### Table of density and volume per atom for crystals that contain beryllium

Calculated values of the density and volume per atom for 12 crystals that contain beryllium are collected in the table. The calculations used MACE-MPA-0 in MACE. One column is not a calculated result: the mean atomic mass, which is fixed by the formula.

<table>
<tr><th>crystal</th><th>structure</th><th>mean atomic mass (u)</th><th>density (g/cm³)</th><th>volume per atom (Å³)</th></tr>
<tr><td>Zn3BeTe4</td><td>Amm2</td><td>89</td><td>5.3</td><td>28.004</td></tr>
<tr><td>Zn2BeHg2O5</td><td>C2/m</td><td>62</td><td>7.7</td><td>13.327</td></tr>
<tr><td>ZnBe2Al2Ni</td><td>Pm</td><td>33</td><td>4.1</td><td>13.159</td></tr>
<tr><td>Be2Fe</td><td>P6_3/mmc</td><td>25</td><td>4.8</td><td>8.491</td></tr>
<tr><td>RbBe2BO3F2</td><td>R32</td><td>22</td><td>2.8</td><td>13.368</td></tr>
<tr><td>Be2Al3GaO8</td><td>Pm</td><td>21</td><td>3.2</td><td>10.883</td></tr>
<tr><td>Be3CuO4</td><td>Amm2</td><td>19</td><td>3.8</td><td>8.437</td></tr>
<tr><td>BeAl</td><td>CsCl type</td><td>18</td><td>2.4</td><td>12.295</td></tr>
<tr><td>ZnBe5O6</td><td>P31m</td><td>17</td><td>3.6</td><td>7.835</td></tr>
<tr><td>KBe2BO3F2</td><td>R32</td><td>17</td><td>2.2</td><td>12.780</td></tr>
<tr><td>BeSiCO</td><td>Pmm2</td><td>16</td><td>2.9</td><td>9.277</td></tr>
<tr><td>TiBe12</td><td>I4/mmm</td><td>12</td><td>2.3</td><td>8.545</td></tr>
</table>

Looking at the density column, the highest value belongs to Zn2BeHg2O5 (7.7 g/cm³) and the lowest to KBe2BO3F2 (2.2 g/cm³). In most cases, a crystal with a higher density also has a higher mean atomic mass. The tendency does not hold for ZnBe5O6 and RbBe2BO3F2: ZnBe5O6 has the higher density, 3.6 g/cm³ against 2.8 g/cm³, but a lower mean atomic mass, 17 u against 22 u. Although the atoms of RbBe2BO3F2 are heavier, RbBe2BO3F2 is less dense than ZnBe5O6 because they take up more room, 13.368 Å³ per atom against 7.835 Å³. Density is mean atomic mass divided by volume per atom, so the extra volume outweighs the extra mass. Grouping the crystals helps here: the 4 that contain zinc have a mean density of 5.2 g/cm³, the rest a mean of 3.0 g/cm³.